Calculated formation energy and mean nearest-neighbour distance of crystals of space group Pmm2

Calculations with WC in SIESTA give the formation energy and mean nearest-neighbour distance of 12 crystals of space group Pmm2, collected in the table. The column of mean atomic mass is derived from the formula alone.

| crystal | mean atomic mass (u) | formation energy (eV/atom) | mean nearest-neighbour distance (Å) |
|---|---|---|---|
| HgPbTeSe | 153.6 | -0.18 | 2.7978 |
| Mn2Co2Ni3Pd | 63.8 | -0.02 | 2.4622 |
| Lu2Zn3In3 | 111.3 | -0.29 | 2.8552 |
| In2B2AsP3 | 52.4 | 0.07 | 2.1852 |
| GaIn3As4 | 89.2 | -0.23 | 2.5654 |
| GaIn3Sb4 | 112.7 | -0.08 | 2.7555 |
| GaIn3As3N | 81.6 | -0.08 | 2.4384 |
| GaIn3SbP3 | 78.6 | -0.15 | 2.5170 |
| Ti3Zn | 52.2 | -0.04 | 2.7717 |
| TaNb3Sb4 | 118.3 | -0.09 | 2.7928 |
| W3MoO12 | 52.5 | -2.24 | 1.8277 |
| GaIn3P4 | 67.3 | -0.23 | 2.4699 |

Lu2Zn3In3 has the largest mean nearest-neighbour distance in the table at 2.8552 Å, while W3MoO12 has the smallest at 1.8277 Å. In most cases, the mean atomic mass is higher where the mean nearest-neighbour distance is larger. Ti3Zn departs from this trend: its mean nearest-neighbour distance of 2.7717 Å exceeds the 2.4384 Å of GaIn3As3N, yet its mean atomic mass of 52.2 u is lower than the 81.6 u of GaIn3As3N. HgPbTeSe and Ti3Zn have nearly the same mean nearest-neighbour distance (2.7978 Å and 2.7717 Å) but clearly different mean atomic masses (153.6 u and 52.2 u).

These results say nothing about the synthesis of the crystals, and several of them exist only as computed structures.